## Results on maximum gap near the Fermi level and defect formation energy for oxygen vacancies

The table below lists the maximum gap near the Fermi level and defect formation energy of 19 oxygen vacancies, as calculated with PBE+D3(BJ) in VASP.

```
crystal    crystal structure                                                                  defect  max. gap near the Fermi level (eV)  defect formation energy (eV)
ZnO                rock salt                                             O vacancy, cell of 31 atoms                                1.31                          1.42
Al2AsPO8                P222                     O vacancy (next to 1 Al and 1 As), cell of 23 atoms                                3.61                          0.20
Bi2SeO5                 Aem2                               O vacancy (site 4 of 6), cell of 31 atoms                                1.56                          2.57
MgSn5O6                   Cm                               O vacancy (site 2 of 3), cell of 35 atoms                                0.22                          4.32
Ge2CO2                 I-4m2    O vacancy, −0.5% biaxial strain in the (001) plane, cell of 24 atoms                                1.26                          3.50
HgO                   P3_221  O vacancy, −0.75% biaxial strain in the (0001) plane, cell of 23 atoms                                1.44                          0.48
GeSnO4                  Cmmm                     O vacancy (next to 1 Ge and 2 Sn), cell of 23 atoms                                1.34                          3.84
Te6Br2O11               Cmcm                               O vacancy (site 1 of 4), cell of 37 atoms                                1.87                          2.67
CdH2O2                 P-3m1   O vacancy, −1.6% biaxial strain in the (0001) plane, cell of 44 atoms                                2.26                          3.32
Mg3H4O5                P-3m1                               O vacancy (site 2 of 3), cell of 47 atoms                                4.49                          4.02
MgSnO2                P2_1/m                              O vacancy (next to 4 Sn), cell of 31 atoms                                1.11                          4.14
NaBH8O7                  P-1                               O vacancy (site 5 of 7), cell of 33 atoms                                3.95                          3.64
HfO2               CdI2 type                                             O vacancy, cell of 26 atoms                                2.78                          6.99
ZrO2               CdI2 type                                             O vacancy, cell of 26 atoms                                2.84                          6.86
MgPbO2                  P4mm                                             O vacancy, cell of 31 atoms                                0.90                          4.42
Si3As2O9              P6_3/m                     O vacancy (next to 1 As and 1 Si), cell of 27 atoms                                3.58                          4.22
Mg4H2O5                P-3m1                               O vacancy (site 2 of 3), cell of 43 atoms                                4.95                          3.94
NiO2                   P-3m1                                             O vacancy, cell of 26 atoms                                0.54                          0.54
SbOF                    Pnma                                             O vacancy, cell of 23 atoms                                1.54                          4.00
```

The data do not show any evident connection between the maximum gap near the Fermi level and the defect formation energy. An almost identical maximum gap near the Fermi level, 3.61 eV for the O vacancy in Al2AsPO8 and 3.58 eV for the O vacancy in Si3As2O9, does not lead to a similar defect formation energy. The values are 0.20 eV and 4.22 eV. The highest defect formation energy in the table belongs to the O vacancy in HfO2 (6.99 eV), the lowest to the O vacancy in Al2AsPO8 (0.20 eV). The defects are neutral, and their energies refer to atoms exchanged with the pure elements.